**Minimum direct gap, electron affinity and mean nearest-neighbour distance calculated for films that contain sulfur**

Calculations with r2SCAN, run in VASP, gave the minimum direct gap, electron affinity and mean nearest-neighbour distance of 16 films that contain sulfur, which are listed in the table.

| crystal | crystal structure | film | minimum direct gap (eV) | electron affinity (eV) | mean nearest-neighbour distance (Å) |
|---|---|---|---|---|---|
| CaSO4(001) | Cmcm | 7.0 Å | 6.9 | 1.21 | 1.612 |
| Ag3PS4(100) | Pmn2_1 | 15.1 Å | 2.0 | 3.75 | 2.219 |
| Pb4Te3S(100) | C2/m | 14.5 Å | 1.4 | 4.11 | 2.956 |
| Ba2MgSO6(110) | Fm-3m | 8.2 Å | 1.6 | 3.53 | 1.943 |
| Cd4Te2SeS(11-20) | R3m | 6.6 Å | 1.9 | 3.84 | 2.639 |
| CdPbSeS(11-20) | R3m | 6.1 Å | 2.3 | 3.30 | 2.579 |
| SnS2(001) | Fd-3m | 7.8 Å | 1.4 | 4.85 | 2.516 |
| MgZnSeS(11-20) | R3m | 8.0 Å | 3.1 | 3.20 | 2.345 |
| Cd2TeS(11-20) | R3m | 6.5 Å | 1.9 | 3.85 | 2.573 |
| Zn2TeS(11-20) | R3m | 8.1 Å | 2.3 | 3.41 | 2.366 |
| Cd3TeSeS(100) | Imm2 | 8.7 Å | 1.6 | 4.10 | 2.593 |
| Zn3SeS2(11-20) | P3m1 | 5.8 Å | 2.8 | 3.41 | 2.297 |
| CdHgSeS(11-20) | P3m1 | 8.5 Å | 1.5 | 4.49 | 2.530 |
| Sn2Pb3Se4S(11-20) | R3m | 8.5 Å | 1.3 | 3.38 | 2.768 |
| Sr2SeS(110) | P4/mmm | 12.4 Å | 2.8 | 1.93 | 3.029 |
| Cd2HgS3(11-20) | P3m1 | 8.3 Å | 1.6 | 4.43 | 2.486 |

Across the table, the minimum direct gap was generally smaller for crystals whose electron affinity was larger. Cd2TeS(11-20) did not follow this tendency. Its electron affinity was larger than that of Sn2Pb3Se4S(11-20) (3.85 eV against 3.38 eV), yet its minimum direct gap was larger, at 1.9 eV against 1.3 eV. The largest minimum direct gap in the table was found for CaSO4(001) (6.9 eV), the smallest minimum direct gap for Sn2Pb3Se4S(11-20) (1.3 eV).